### Crystals of three elements: minimum direct gaps

Here are minimum direct gaps for 11 crystals of three elements. The calculations used optB88-vdW and were carried out in Quantum ESPRESSO. Before these calculations, all structures had been relaxed with PBE+D3(BJ). Unlike the other columns, the mean atomic mass needs no calculation. It is fixed by the formula.

\begin{tabular}{lrrr}
\hline
crystal & structure & mean atomic mass (u) & minimum direct gap (eV) \\
\hline
WTeS & P-3m1 & 114 & 1.520 \\
Mg2AsI & R3m & 63 & 0.857 \\
SnSeS & P3m1 & 77 & 1.126 \\
Mg2AsBr & R3m & 51 & 0.173 \\
Sn3Se2S4 & P-3m1 & 71 & 0.867 \\
AlB5N6 & P-6m2 & 14 & 2.684 \\
PtSnS4 & P2/m & 74 & 1.069 \\
Ga3P3H2 & R3m & 38 & 1.406 \\
Sb4Se3S3 & Pmn2\_1 & 82 & 0.949 \\
WMo3S8 & Imm2 & 61 & 1.506 \\
Hf3Se2S4 & P-3m1 & 91 & 0.998 \\
\hline
\end{tabular}

The minimum direct gap ranges from 0.173 eV for Mg2AsBr to 2.684 eV for AlB5N6. The minimum direct gaps and the mean atomic masses in this table are not clearly related. WTeS and WMo3S8 are close in minimum direct gap (1.520 eV and 1.506 eV). They are far apart in mean atomic mass (114 u and 61 u).